For 13 crystals that contain lanthanum, the longitudinal speed of sound, elastic constant C44 and band gap were calculated with PBE, using VASP. The values are given in the table below.

| crystal | structure | longitudinal speed of sound (km/s) | C44 (GPa) | band gap (eV) |
|---|---|---|---|---|
| LaSnPb2 | P4/mmm | 2.898 | 27 | 0.0 |
| LaSb | rock salt | 3.845 | 18 | 0.0 |
| Li2LaPb | Heusler | 3.304 | 22 | 0.0 |
| LaH2 | fluorite | 4.562 | 48 | 0.0 |
| LaYAlGaO6 | R3 | 6.622 | 73 | 4.5 |
| LaMg | CsCl type | 3.794 | 36 | 0.0 |
| LaPtBi | half-Heusler | 3.377 | 27 | 0.0 |
| LiLaSn2O6 | Fm-3m | 6.619 | 67 | 1.4 |
| La3InC | Pm-3m | 4.096 | 36 | 0.0 |
| La2AlBiO6 | R-3 | 4.983 | 32 | 2.0 |
| KLaZr2O6 | Fm-3m | 7.198 | 68 | 2.5 |
| LaTlO3 | cubic perovskite | 4.629 | 22 | 0.0 |
| Li3LaBiP | P3m1 | 4.004 | 27 | 0.2 |

A higher elastic constant C44 tends to go with a higher longitudinal speed of sound in this table. An exception is found in LaMg and LaTlO3: LaMg has the higher elastic constant C44 of the two (36 GPa against 22 GPa), yet its longitudinal speed of sound is lower than that of LaTlO3 (3.794 km/s against 4.629 km/s). A further exception is given by LaSnPb2 and LaSb. The higher elastic constant C44 is found for LaSnPb2 (27 GPa against 18 GPa), yet its longitudinal speed of sound (2.898 km/s) is lower than that of LaSb (3.845 km/s). A mean elastic constant C44 of 52 GPa is found for the 5 crystals that contain oxygen, compared with 30 GPa for the rest.